## Table of maximum atomic spin moment, gap between filled and empty levels and distance to the site's neighbours: tin-doped crystals that contain oxygen

I computed the maximum atomic spin moment, gap between filled and empty levels and distance to the site's neighbours for 15 tin-doped crystals that contain oxygen with r2SCAN, using the unnamed plane-wave code, and collect the results in the following table.

| crystal | crystal structure | defect | max. spin moment of an atom (μB) | gap between filled and empty levels (eV) | mean distance to neighbours (Å) |
|---|---|---|---|---|---|
| LiRuBi2O6 | P2_1/c | Sn-doped, cell of 40 atoms | 1.65 | 0.263 | 2.362 |
| AlGaBi2O6 | R3 | Sn-doped, cell of 40 atoms | 0.16 | 0.856 | 2.300 |
| YTaO4 | P2/c | Sn-doped, cell of 24 atoms | 0.28 | 0.000 | 2.084 |
| LiNbO3 | R-3 | Sn-doped, cell of 40 atoms | 0.22 | 0.000 | 2.071 |
| CrBO3 | R-3c | Sn-doped, cell of 40 atoms | 2.62 | 0.000 | 2.061 |
| LiAlO2 | P4_12_12 | Sn-doped, cell of 32 atoms | 0.14 | 0.268 | 2.059 |
| VCr2AlO6 | R3 | Sn-doped, cell of 40 atoms | 2.48 | 0.000 | 2.053 |
| NbGaO4 | C2/m | Sn-doped, cell of 36 atoms | 0.22 | 0.377 | 2.051 |
| LaTaO4 | Cmc2_1 | Sn-doped, cell of 24 atoms | 0.66 | 0.807 | 2.050 |
| NbAlO4 | C2/m | Sn-doped, cell of 36 atoms | 0.34 | 0.340 | 2.036 |
| Ag3SeNO3 | R3c | Sn-doped, cell of 32 atoms | 0.26 | 0.000 | 1.987 |
| LaVO4 | P2_1/c | Sn-doped, cell of 24 atoms | 0.71 | 1.123 | 1.973 |
| LuVO4 | I4_1/a | Sn-doped, cell of 24 atoms | 0.14 | 0.000 | 1.954 |
| KNa2AsO4 | I-42m | Sn-doped, cell of 32 atoms | 0.20 | 0.000 | 1.953 |
| Na3InP2O8 | C2/m | Sn-doped, cell of 56 atoms | 0.70 | 1.028 | 1.931 |

The distance to the site's neighbours and the maximum atomic spin moment do not appear to be related in any clear way here. Nearly the same distance to the site's neighbours does not mean the same maximum atomic spin moment here: Sn-doped CrBO3 has 2.061 Å and 2.62 μB, Sn-doped LaTaO4 has 2.050 Å and 0.66 μB.